### Crystals of three elements: Young's modulus and volume per atom

The following table gives calculated values of Young's modulus and volume per atom for 14 crystals of three elements. All values were obtained with PET-OMAD-S in UPET 0.3.1.

```
crystal            Young's modulus (GPa)  volume per atom (Å³)
Ta3Nb2N5 (Amm2)                   487.21                  10.7
HfTiC2 (P4/nmm)                   405.85                  11.2
ZrHf2C3 (I4/mmm)                  369.22                  12.4
NbW2Si6 (Fmmm)                    354.58                  13.7
NbMoSi (Fmmm)                     248.00                  15.0
Ga3NiRu2 (P-3m1)                  218.61                  12.9
WSiC2 (P6_3mc)                    207.83                  11.5
Ca4P2O (I4/mmm)                   110.87                  21.1
Si8Ge3C (Cm)                      103.99                  19.7
SrGa2Au3 (P6/mmm)                  73.81                  20.0
Al2GaSb3 (I-4m2)                   70.59                  28.9
TlBiSe2 (R-3m)                     49.15                  28.6
K4HCl3 (Pm-3m)                     25.74                  29.3
K2ICl (P4/mmm)                     18.96                  37.4
```

Within this set, the highest Young's modulus belongs to Ta3Nb2N5 (487.21 GPa), while the lowest Young's modulus is found for K2ICl (18.96 GPa). A higher Young's modulus is, for the most part, accompanied by a smaller volume per atom.

NbW2Si6 departs from this tendency. Its Young's modulus is higher than that of WSiC2 (354.58 GPa against 207.83 GPa), yet its volume per atom is larger (13.7 Å³ against 11.5 Å³). The mean Young's modulus is 363.26 GPa among the 3 crystals that contain niobium and 150.42 GPa among those that do not.